# Effective hole mass, effective electron mass and maximum atomic spin moment of crystals of four elements

The following table gives the effective hole mass, effective electron mass and maximum atomic spin moment of 7 crystals of four elements. The values are results of PBE+U calculations carried out in VASP 6.6.1. The structures used here come from an earlier relaxation carried out with PBEsol. Unlike the other quantities, the mean atomic mass requires no calculation beyond the formula.

```
crystal             hole mass (mₑ)  electron mass (mₑ)  mean atomic mass (u)  max. spin moment of an atom (μB)
NiPbBi2O6 (R3)                2.29                 1.5                    78                              1.75
NiSnBi2O6 (R3)                2.22                 0.8                    69                              1.77
NaTlNiF4 (I4mm)               1.14                 0.7                    52                              1.88
MgCr4CdSe8 (F-43m)            0.50                 0.5                    70                              3.23
FeCu2SiTe4 (Fmm2)             0.26                 0.5                    90                              3.53
Mn2ZnCdTe4 (Cm)               0.21                 0.1                   100                              4.55
MnCdTeSe (R3m)                0.19                 0.1                    93                              4.58
```

Without exception, a crystal that ranks higher in effective hole mass ranks lower in maximum atomic spin moment. No crystal in the table exceeds MnCdTeSe in maximum atomic spin moment (4.58 μB), and none falls below NiPbBi2O6 (1.75 μB). A mean maximum atomic spin moment of 1.80 μB is found for the 3 crystals that contain nickel, and of 3.97 μB for the rest.